Transverse speed of sound and density across crystals of space group P4/mmm

The table below collects the transverse speed of sound and density for 9 crystals of space group P4/mmm, computed with PBEsol in VASP. Mean atomic mass is different: there is no calculation behind it, just the chemical formula.

| crystal | transverse speed of sound (km/s) | mean atomic mass (u) | density (g/cm³) |
|---|---|---|---|
| ScTiN2 | 6.22 | 30.2 | 4.92 |
| SrCrO2 | 3.52 | 42.9 | 5.38 |
| Ta2Al5Rh | 3.13 | 75.0 | 8.03 |
| ScAlIn2O6 | 3.12 | 39.8 | 5.77 |
| Rb2Zr2O5 | 2.88 | 48.2 | 4.86 |
| NaInO | 2.72 | 51.3 | 5.12 |
| NiIrSi4 | 2.71 | 60.5 | 7.12 |
| Nb2Cu | 2.12 | 83.1 | 7.89 |
| Ba2TeSe | 1.97 | 120.3 | 5.17 |

Of all the crystals here, ScTiN2 gives the highest transverse speed of sound, 6.22 km/s, and Ba2TeSe the lowest transverse speed of sound, 1.97 km/s. On the whole, mean atomic mass and transverse speed of sound pull in opposite directions, in the sense that crystals whose mean atomic mass is higher mostly have a lower transverse speed of sound. Not every pair fits. With 75.0 u, Ta2Al5Rh has a higher mean atomic mass than Rb2Zr2O5 (48.2 u), and still its transverse speed of sound of 3.13 km/s is higher than that of Rb2Zr2O5, 2.88 km/s.